### Band gap and effective hole mass for a set of crystals that contain barium

For 7 crystals that contain barium, the band gap and effective hole mass were calculated with r2SCAN. The calculations were run in the unnamed plane-wave code, and the results are collected in the table below. Structural relaxation preceded these calculations and was done with PBE. The column of mean atomic masses is derived from the formula, not from the calculations.

| crystal | band gap (eV) | hole mass (mₑ) | mean atomic mass (u) |
|---|---|---|---|
| BaCdSeO (Pm) | 0.72 | 0.5 | 86.2 |
| Ba2VGaO6 (Pmm2) | 1.20 | 1.5 | 49.1 |
| BaZnSeO (Pm) | 1.34 | 0.7 | 74.4 |
| Ba2TaGaO6 (P4/mmm) | 1.65 | 1.5 | 62.1 |
| BaMgSeO (Pm) | 2.42 | 0.8 | 64.2 |
| BaHfAl2O6 (P4/mmm) | 2.50 | 2.0 | 46.6 |
| Ba2ZrSnO6 (P4/mmm) | 2.67 | 1.4 | 58.1 |

The effective hole mass ranges from 0.5 mₑ for BaCdSeO to 2.0 mₑ for BaHfAl2O6. Crystals with a larger effective hole mass tend to have a lower mean atomic mass. The tendency does not hold for Ba2TaGaO6 and Ba2ZrSnO6: Ba2TaGaO6 has the larger effective hole mass, 1.5 mₑ against 1.4 mₑ, but a higher mean atomic mass, 62.1 u against 58.1 u. Averaged over the 3 crystals that contain selenium, the effective hole mass is 0.7 mₑ. The remaining crystals average 1.6 mₑ.